The band gap and mean nearest-neighbour distance of 10 crystals of space group Cmc2_1 are tabulated below. I obtained them from calculations with PBEsol, carried out in VASP. Unlike the calculated columns, the mean atomic mass needs nothing beyond the formula.

```
crystal     mean atomic mass (u)  band gap (eV)  mean nearest-neighbour distance (Å)
Ga2O3                      37.49          2.507                                1.805
Nb3N2O3                    44.34          0.000                                1.965
Ga3PN2                     44.69          1.811                                2.028
NiS                        45.38          0.000                                2.151
Ni3PtSi4                   60.44          0.000                                2.301
NiAs                       66.81          0.000                                2.361
PdAs                       90.67          0.000                                2.487
Ba2InSbS5                  74.62          1.067                                2.643
Ba2InSbSe5                100.68          0.703                                2.775
Ba2InSbTe5                127.69          0.554                                2.984
```

Of all entries, Ba2InSbTe5 shows the largest mean nearest-neighbour distance (2.984 Å), while Ga2O3 shows the smallest mean nearest-neighbour distance (1.805 Å). Sorting the table by mean nearest-neighbour distance puts most crystals in a similar order by mean atomic mass, so a larger mean nearest-neighbour distance usually means a higher mean atomic mass. Not every crystal fits. Compared with PdAs, Ba2InSbS5 has a larger mean nearest-neighbour distance (2.643 Å versus 2.487 Å) but a lower mean atomic mass (74.62 u versus 90.67 u). The mean nearest-neighbour distance goes up step by step in Ba2InSbS5 2.643 Å, Ba2InSbSe5 2.775 Å, Ba2InSbTe5 2.984 Å, as one element is exchanged for the element below it in the same group.